Table: volume per atom, shear modulus and transverse speed of sound for crystals of space group P3m1

We ran PET-OMat-S calculations in UPET 0.3.1 on 15 crystals of space group P3m1 and collected their volume per atom, shear modulus and transverse speed of sound in the table below.

```json
[
  {"crystal": "Ti3Cr3Al2C4", "volume per atom (Å³)": 11.5, "shear modulus (GPa)": 107.9, "transverse speed of sound (km/s)": 4.7},
  {"crystal": "Si5Ge7", "volume per atom (Å³)": 22.3, "shear modulus (GPa)": 51.2, "transverse speed of sound (km/s)": 3.6},
  {"crystal": "NbVC", "volume per atom (Å³)": 12.6, "shear modulus (GPa)": 75.4, "transverse speed of sound (km/s)": 3.3},
  {"crystal": "YAl2SiGe", "volume per atom (Å³)": 20.6, "shear modulus (GPa)": 40.5, "transverse speed of sound (km/s)": 3.2},
  {"crystal": "FeCoNi9Pt", "volume per atom (Å³)": 11.3, "shear modulus (GPa)": 90.7, "transverse speed of sound (km/s)": 3.0},
  {"crystal": "TiAlInP3", "volume per atom (Å³)": 23.0, "shear modulus (GPa)": 22.8, "transverse speed of sound (km/s)": 2.6},
  {"crystal": "CuAgRh", "volume per atom (Å³)": 14.6, "shear modulus (GPa)": 54.0, "transverse speed of sound (km/s)": 2.3},
  {"crystal": "In4As3P", "volume per atom (Å³)": 28.9, "shear modulus (GPa)": 26.2, "transverse speed of sound (km/s)": 2.3},
  {"crystal": "Al4In4Sb5As3", "volume per atom (Å³)": 30.7, "shear modulus (GPa)": 22.5, "transverse speed of sound (km/s)": 2.2},
  {"crystal": "Ta3MoN2", "volume per atom (Å³)": 13.3, "shear modulus (GPa)": 65.4, "transverse speed of sound (km/s)": 2.2},
  {"crystal": "CoNiPt2", "volume per atom (Å³)": 13.6, "shear modulus (GPa)": 69.4, "transverse speed of sound (km/s)": 2.1},
  {"crystal": "CdCuO2", "volume per atom (Å³)": 14.0, "shear modulus (GPa)": 15.3, "transverse speed of sound (km/s)": 1.6},
  {"crystal": "ZnCd7Te8", "volume per atom (Å³)": 35.5, "shear modulus (GPa)": 13.3, "transverse speed of sound (km/s)": 1.6},
  {"crystal": "InAuPdSb", "volume per atom (Å³)": 22.2, "shear modulus (GPa)": 17.4, "transverse speed of sound (km/s)": 1.3},
  {"crystal": "NiAg2Sn", "volume per atom (Å³)": 18.1, "shear modulus (GPa)": 14.3, "transverse speed of sound (km/s)": 1.3}
]
```

- The 4 crystals that contain aluminium have a mean transverse speed of sound of 3.2 km/s. The others average 2.2 km/s.
- On the whole, the transverse speed of sound goes up as the shear modulus goes up. Expect some exceptions.
- For CoNiPt2 and TiAlInP3 the rule breaks down. The shear modulus is 69.4 GPa for CoNiPt2 and 22.8 GPa for TiAlInP3, while the transverse speed of sound is 2.1 km/s for CoNiPt2 and 2.6 km/s for TiAlInP3, so the transverse speed of sound of CoNiPt2 is lower.